# Crystals of four elements: calculated band gap and mean nearest-neighbour distance

This memo covers 14 crystals of four elements. For each one the table gives the band gap and mean nearest-neighbour distance, calculated with r2SCAN+D3(BJ) in VASP.

| crystal | structure | band gap (eV) | mean nearest-neighbour distance (Å) |
|---|---|---|---|
| SiGeBi2Cl2 | Pmm2 | 0.000 | 2.49 |
| AlGa6As4N3 | R3m | 0.000 | 2.15 |
| W3SnTe5Se3 | Pm | 0.000 | 2.68 |
| TiTa2MoS8 | Pmm2 | 0.000 | 2.43 |
| Ta2MoSe4S2 | P3m1 | 0.000 | 2.53 |
| ZrHf2Se3S3 | P3m1 | 0.508 | 2.60 |
| Sb8Te5SeS6 | Pm | 0.562 | 2.63 |
| KSrIn3P4 | P-43m | 0.627 | 2.76 |
| HfSn2SeS5 | P3m1 | 1.066 | 2.57 |
| In4Sb4Se3S | Cm | 1.095 | 2.66 |
| SbAsS2I2 | P2_1/m | 1.677 | 2.59 |
| BaSrTl4O4 | P2/m | 1.712 | 2.58 |
| SeC2S2N2 | Pnma | 2.372 | 1.46 |
| Ca3AsPO8 | R3m | 5.415 | 1.77 |

Comparing band gap with mean nearest-neighbour distance across these crystals gives no recognisable trend.